# Computed formation energy, density, net spin moment per atom and mean nearest-neighbour distance of some crystals of space group C2/m that contain oxygen

For 10 crystals of space group C2/m that contain oxygen, the following table gives the formation energy, density, net spin moment per atom and mean nearest-neighbour distance. All values were calculated with PBE, using VASP. The volumes from PBE are usually a little larger than measured, so the densities derived from them are a little too low.

| crystal | formation energy (eV/atom) | density (g/cm³) | net moment per atom (μB) | mean nearest-neighbour distance (Å) |
|---|---|---|---|---|
| Co2TeO | -0.0245 | 7.78 | 0.0 | 2.20 |
| LuFeAg2O4 | -1.5567 | 7.44 | 0.6 | 2.08 |
| Co4NiPdGe2O8 | -0.9304 | 6.70 | 0.0 | 1.93 |
| TaMnO4 | -2.3495 | 6.33 | 0.7 | 1.89 |
| Na2HfCoO4 | -2.1153 | 6.16 | 0.4 | 2.18 |
| Ca2HfRuO6 | -2.5911 | 6.10 | 0.2 | 2.08 |
| Mg2Cu3O5 | -1.3481 | 5.27 | 0.1 | 2.00 |
| Na2VFeO4 | -1.7524 | 4.21 | 0.6 | 2.08 |
| Na2MnO3 | -1.7367 | 3.85 | 0.5 | 2.06 |
| Mn4HgO8 | -1.5259 | 3.77 | 0.0 | 2.05 |

By and large, the formation energy falls as the net spin moment per atom rises in this table, so that a larger net spin moment per atom usually means a lower formation energy. Compare LuFeAg2O4 with Ca2HfRuO6. The net spin moment per atom of LuFeAg2O4 is 0.6 μB, that of Ca2HfRuO6 0.2 μB, and yet the formation energy of LuFeAg2O4 (-1.5567 eV/atom) is higher than that of Ca2HfRuO6 (-2.5911 eV/atom). The 3 crystals that contain cobalt have a mean formation energy of -1.0234 eV/atom, the others one of -1.8372 eV/atom. The formation energy ranges from -2.5911 eV/atom for Ca2HfRuO6 to -0.0245 eV/atom for Co2TeO.